Listed below are the maximum atomic spin moment and change in volume per atom of 6 point defects in crystals that contain hafnium, as calculated with PBE in SIESTA.

```
crystal,crystal structure,defect,max. spin moment of an atom (μB),change in volume (%)
HfZnCu2S4,I-4,"Co-doped, cell of 32 atoms",1.77,-0.572
Sr2HfRuO6,I4/m,16.7% N,0.92,1.103
HfSn3O8,P2/m,12.5% N,0.90,1.796
HfSnPb2O6,Amm2,16.7% N,0.76,1.781
HfO2,P2_1/c,25% Nb,0.74,-1.110
HfZn2O4,spinel,"Y-doped, cell of 28 atoms",0.12,1.687
```

The largest maximum atomic spin moment in the table belongs to Co-doped HfZnCu2S4, at 1.77 μB, and the smallest to Y-doped HfZn2O4, at 0.12 μB. Knowing the change in volume per atom of a crystal here says little about its maximum atomic spin moment.